This table collects calculated change in volume per atom and gap between filled and empty levels for 8 nickel-doped crystals. The method throughout is r2SCAN, and the program is VASP 6.6.1.

| crystal | crystal structure | defect | change in volume (%) | gap between filled and empty levels (eV) |
|---|---|---|---|---|
| IrSi | P2_13 | Ni-doped, cell of 32 atoms | -0.8 | 0.000 |
| SrTiO3 | cubic perovskite | Ni-doped, cell of 35 atoms | -1.8 | 1.287 |
| YPtBi | half-Heusler | Ni-doped, cell of 24 atoms | -1.2 | 0.000 |
| Al4As3P | P-43m | Ni-doped, cell of 32 atoms | -0.9 | 0.150 |
| Si | Cmcm | Ni-doped, cell of 36 atoms | -1.0 | 0.067 |
| PtP2 | Pa-3 | Ni-doped, cell of 24 atoms | -1.5 | 0.579 |
| ZnCu2GeTe4 | I-42m | Ni-doped, cell of 32 atoms | -0.7 | 0.000 |
| ScPtSb | half-Heusler | Ni-doped, cell of 24 atoms | -1.4 | 0.568 |

As a rule, crystals with a larger gap between filled and empty levels have a smaller change in volume per atom, though the tendency is not strict. Ni-doped Al4As3P and Ni-doped YPtBi show an exception. The gap between filled and empty levels is larger for Ni-doped Al4As3P (0.150 eV, against 0.000 eV for Ni-doped YPtBi), yet the change in volume per atom of Ni-doped Al4As3P is larger: -0.9 % against -1.2 %.